Calculated band gaps for crystals that contain gallium

Using FLEUR MaX-R8.1 with WC, we obtained the band gaps of 10 crystals that contain gallium, listed in the table below. Structures used here come from earlier relaxations with r2SCAN. The mean atomic mass is not a result of the calculations. It follows directly from the formula.

| crystal | structure | mean atomic mass (u) | band gap (eV) |
|---|---|---|---|
| YScGa2N4 | I-4 | 41.17 | 2.41 |
| GaAlP2 | P-4m2 | 39.66 | 1.47 |
| GaAlP2 | R3m | 39.66 | 1.45 |
| ScGaN2 | R-3m | 35.67 | 1.35 |
| Al2GaInSb4 | P-42m | 90.69 | 0.26 |
| AlGa2SbP2 | P3m1 | 58.36 | 0.00 |
| Li4AlGaRh2 | P-4m2 | 41.29 | 0.00 |
| GaPt2 | P-62m | 153.29 | 0.00 |
| GaIr | Pnma | 130.97 | 0.00 |
| LiGaTe2 | P3m1 | 82.97 | 0.00 |

As the band gap grows, the mean atomic mass tends to fall, though not in every case. YScGa2N4 and ScGaN2 go against this tendency. YScGa2N4 has the larger band gap (2.41 eV against 1.35 eV), yet its mean atomic mass, 41.17 u, is higher than that of ScGaN2, 35.67 u.

WC usually gives band gaps smaller than those measured.